### Results for crystals of space group P3m1 that contain nitrogen: Young's modulus, Poisson's ratio, volume per atom and elastic constant C12

The following 11 crystals of space group P3m1 that contain nitrogen were calculated with PET-OMat-S in UPET 0.3.1, and the table gives their Young's modulus, Poisson's ratio, volume per atom and elastic constant C12.

```
crystal,Young's modulus (GPa),Poisson's ratio,volume per atom (Å³),C12 (GPa)
AlInB4N6,425,0.21,8.160,119.60
HfV2WN4,519,0.22,9.889,136.62
ZrHfTiN3,360,0.25,11.177,138.30
Hf2NbCN2,364,0.26,11.705,145.75
Al5GaAs3N3,116,0.29,16.311,53.18
ZrHfNbN3,313,0.30,11.612,157.44
ZrHfTaN3,305,0.31,11.491,174.10
Al4GaBN6,194,0.34,10.080,203.30
NbMoN,213,0.34,13.264,124.66
AlSbAsN,41,0.40,20.896,73.40
VW3N4,158,0.41,11.641,210.72
```

At the upper end of the volume per atom range is AlSbAsN with 20.896 Å³. At the lower end is AlInB4N6 with 8.160 Å³. Crystals with a higher Young's modulus tend to have a smaller volume per atom, though not in every case. A counterexample is Hf2NbCN2 against Al4GaBN6: its Young's modulus is higher (364 GPa against 194 GPa), but its volume per atom of 11.705 Å³ is larger than the 10.080 Å³ of Al4GaBN6.